**Calculated mean nearest-neighbour distance, density and formation energy for crystals that contain indium**

The table lists mean nearest-neighbour distance, density and formation energy for 12 crystals that contain indium, calculated with MACE-MPA-0 in MACE.

\begin{tabular}{lrrr}
\hline
crystal & mean nearest-neighbour distance (Å) & density (g/cm³) & formation energy (eV/atom) \\
\hline
InCuAg2 (Pmm2) & 2.8697 & 9.2 & 0.0661 \\
In8CuAu (C222) & 2.7933 & 7.9 & -0.0540 \\
InNi (CsCl type) & 2.7264 & 9.2 & -0.0968 \\
AlGaIn2As4 (R3m) & 2.5296 & 4.9 & -0.2998 \\
ScGa2InN4 (P2/m) & 2.1674 & 6.7 & -0.4003 \\
Al3Ga2InP6 (P31m) & 2.3989 & 3.3 & -0.4819 \\
InCuO (P-42m) & 2.0215 & 6.0 & -0.5277 \\
Al3In2BN6 (P3m1) & 1.8536 & 4.8 & -0.5813 \\
YScIn2N4 (Imma) & 2.3394 & 6.7 & -0.7541 \\
Y2Sc4AlGa3In2N12 (C2) & 2.1488 & 5.9 & -0.9329 \\
Na5InS4 (P2\_1/m) & 2.6557 & 2.5 & -1.0273 \\
Mg2In2O5 (P6\_3/mmc) & 2.0457 & 4.9 & -2.1220 \\
\hline
\end{tabular}

The mean nearest-neighbour distance and the formation energy tend to increase together across the table. Na5InS4 and ScGa2InN4 go against this: Na5InS4 has the larger mean nearest-neighbour distance (2.6557 Å against 2.1674 Å), yet its formation energy is lower, -1.0273 eV/atom against -0.4003 eV/atom. InCuAg2 has the largest mean nearest-neighbour distance in the table, 2.8697 Å, and Al3In2BN6 the smallest, 1.8536 Å. InCuO and Mg2In2O5 have nearly the same mean nearest-neighbour distance, 2.0215 Å and 2.0457 Å, but clearly different formation energies, -0.5277 eV/atom and -2.1220 eV/atom.